Table: maximum shift of a host atom, defect formation energy and outward shift of the neighbours of point defects in crystals that contain selenium

I've put the maximum shift of a host atom, defect formation energy and outward shift of the neighbours of 10 point defects in crystals that contain selenium into the table below. The figures come from PET-OMat-S calculations run in UPET 0.3.1.

| crystal | crystal structure | defect | max. shift of a host atom (Å) | defect formation energy (eV) | mean outward shift of neighbours (Å) |
|---|---|---|---|---|---|
| Zn2SeS | P-4m2 | Se-on-S antisite, +3% biaxial strain in the (001) plane, cell of 32 atoms | 0.090 | 0.139 | 0.090 |
| Al2Se3 | Cc | Se vacancy (site 3 of 3), cell of 29 atoms | 1.222 | 2.303 | 0.075 |
| Sn4Se3S5 | R3m | Se-on-S antisite (site 3 of 3), cell of 24 atoms | 0.015 | 0.042 | 0.014 |
| HfSn2Se2S4 | – | Se-on-S antisite (site 3 of 4), sheet, cell of 27 atoms | 0.101 | 0.153 | 0.013 |
| CdHgSeS | R3m | Hg-on-Se antisite, −3% biaxial strain in the (0001) plane, cell of 28 atoms | 0.792 | 1.975 | -0.007 |
| ZrHfSe2O2 | Pmm2 | Hf-on-Zr antisite, cell of 24 atoms | 0.030 | -0.101 | -0.008 |
| CsAuSe | Cmcm | Cs vacancy, cell of 23 atoms | 0.462 | 2.397 | -0.022 |
| ZnSe | wurtzite | Zn vacancy, cell of 35 atoms | 0.130 | 1.538 | -0.123 |
| Al3GaIn4Se12 | R3 | In vacancy (site 3 of 4), cell of 39 atoms | 0.395 | 3.184 | -0.130 |
| Cu3Ag2Se4 | P-43m | Cu-on-Ag antisite (site 2 of 2), cell of 36 atoms | 0.161 | -0.484 | -0.161 |

There is no obvious link between the maximum shift of a host atom and the outward shift of the neighbours here. The mean outward shift of the neighbours is 0.028 Å for the 4 crystals that contain sulfur and -0.061 Å for all the others. The Se-on-S antisite in Zn2SeS has the largest outward shift of the neighbours in the table, at 0.090 Å, and the Cu-on-Ag antisite in Cu3Ag2Se4 the smallest, at -0.161 Å.

All defects here are neutral, with energies given for exchange of atoms with the pure elements.